Results for crystals of space group P-43m: Young's modulus, mean nearest-neighbour distance and elastic constant C44

The table lists the Young's modulus, mean nearest-neighbour distance and elastic constant C44 of 9 crystals of space group P-43m, calculated with PBEsol in VASP 6.6.1.

| crystal | Young's modulus (GPa) | mean nearest-neighbour distance (Å) | C44 (GPa) |
|---|---|---|---|
| Na3TaS4 | 10.4 | 2.482 | 1.9 |
| K4SnTe4 | 14.9 | 3.055 | 4.0 |
| Cs4TiSe4 | 16.9 | 2.922 | 5.3 |
| Rb4HfSe4 | 19.4 | 2.930 | 5.8 |
| H4BrN | 32.6 | 1.270 | 12.2 |
| Mg3Ag2Se4 | 33.9 | 2.621 | 13.6 |
| Zn3CdO4 | 87.0 | 2.008 | 48.9 |
| YGa3N4 | 150.0 | 2.008 | 72.0 |
| Mg4TiN4 | 198.7 | 2.067 | 74.2 |

Without exception, the sequence by elastic constant C44 is also the sequence by Young's modulus. Of the crystals listed, Mg4TiN4 has the highest Young's modulus, at 198.7 GPa, and Na3TaS4 the lowest Young's modulus, at 10.4 GPa.